Let me start with what is in the table: 14 crystals of space group R-3 and their formation energy and minimum direct gap, each value from an unnamed-code calculation with r2SCAN.

```
crystal,formation energy (eV/atom),minimum direct gap (eV)
CaLa2SiO6,-3.412,4.8
CaTiO3,-3.403,4.2
Sc6TeO12,-3.342,4.3
La2MgGeO6,-3.118,5.0
NbGaF6,-2.929,3.6
LiTaO3,-2.893,5.0
Na2TaNbO6,-2.812,2.8
CsAsF6,-2.669,6.8
Li2TaPO6,-2.508,4.5
In2CdSiO6,-1.929,2.0
NbGaCl6,-1.318,1.5
NaBiO3,-1.275,1.9
AlGaSe3,-0.703,0.7
ZnGeS3,-0.451,1.5
```

- If we look down the formation energy column, ZnGeS3 has the highest formation energy, -0.451 eV/atom, while CaLa2SiO6 has the lowest formation energy, -3.412 eV/atom.
- There's a trend here: go to a higher formation energy and the minimum direct gap tends to be smaller.
- One exception is CsAsF6 against CaTiO3: CsAsF6 has the higher formation energy (-2.669 eV/atom against -3.403 eV/atom), yet its minimum direct gap is larger, 6.8 eV against 4.2 eV.
- The 9 crystals that contain oxygen have a mean formation energy of -2.744 eV/atom, and the rest a mean of -1.614 eV/atom.

Whether all of these crystals can be made is not something these calculations show, and some are known only on paper.